Calculated elastic constant C44 and lattice parameter a of crystals of space group P4/mbm

We calculated the elastic constant C44 and lattice parameter a of 7 crystals of space group P4/mbm with MACE-MPA-0, using MACE, and collect the results in the table below.

```
crystal   C44 (GPa)  a (Å)
MnCr2B2       227.4  5.499
MgHfO3         18.8  5.570
HfPbO3         79.7  5.826
Hf2AlNi2       74.2  6.982
Ga3Ge2          6.1  7.181
Al3Ge2         17.2  7.632
Cs3CuF5         1.8  7.999
```

The elastic constant C44 and the lattice parameter a are inversely correlated: where the elastic constant C44 is higher, the lattice parameter a is usually smaller. For HfPbO3 and MgHfO3 the trend is reversed: HfPbO3 has the higher elastic constant C44 of the two (79.7 GPa against 18.8 GPa), while its lattice parameter a is larger (5.826 Å against 5.570 Å).